### Calculated elastic constant C12, Poisson's ratio, volume per atom and transverse speed of sound for crystals that contain indium

Let's look at 7 crystals that contain indium. We use Quantum ESPRESSO 7.5 with PBEsol to calculate their elastic constant C12, Poisson's ratio, volume per atom and transverse speed of sound, and the table sums them up.

| crystal | structure | C12 (GPa) | Poisson's ratio | volume per atom (Å³) | transverse speed of sound (km/s) |
|---|---|---|---|---|---|
| Sc2Al3InN6 | P-3m1 | 129.01 | 0.2260 | 9.959 | 5.44 |
| InAlN2 | R-3m | 133.43 | 0.2406 | 10.401 | 4.46 |
| GaIn2N3 | I4/mmm | 75.46 | 0.2528 | 11.663 | 3.68 |
| InBN2 | I-42d | 143.66 | 0.2702 | 9.525 | 4.31 |
| Cr3InN | Pm-3m | 137.13 | 0.2789 | 11.588 | 3.93 |
| ZrInNi2 | Heusler | 130.04 | 0.3308 | 15.090 | 2.60 |
| TaInNi2 | Heusler | 177.58 | 0.3607 | 14.154 | 2.23 |

- When the transverse speed of sound goes up, the volume per atom mostly goes down.
- Take Sc2Al3InN6 and InBN2. The transverse speed of sound of Sc2Al3InN6 is higher, 5.44 km/s against 4.31 km/s, but its volume per atom, 9.959 Å³, is larger than that of InBN2, 9.525 Å³.
- ZrInNi2 has the largest volume per atom in the table, 15.090 Å³, and InBN2 has the smallest, 9.525 Å³.